Listed below are the density, transverse speed of sound, longitudinal speed of sound and shear modulus of 6 crystals of two elements, as calculated using r2SCAN+SOC and the unnamed code.

```
crystal              density (g/cm³)  transverse speed of sound (km/s)  longitudinal speed of sound (km/s)  shear modulus (GPa)
Si4Ge (C2/m)                     3.0                               4.7                               7.789                   67
MoO3 (ReO3 type)                 4.4                               5.3                               9.487                  123
TcO3 (ReO3 type)                 4.7                               5.2                               9.314                  126
NbZn2 (cubic Laves)              8.4                               3.4                               5.820                   97
TiRu (CsCl type)                 8.6                               3.7                               6.693                  116
ZrIr3 (Cu3Au type)              17.9                               3.0                               5.306                  162
```

Of all entries, ZrIr3 shows the highest density, 17.9 g/cm³, and Si4Ge the lowest, 3.0 g/cm³. As a rule, though not without exceptions, crystals whose density is higher have a lower transverse speed of sound. An exception is MoO3: its density (4.4 g/cm³) is higher than that of Si4Ge (3.0 g/cm³), yet its transverse speed of sound (5.3 km/s) is higher than that of Si4Ge (4.7 km/s).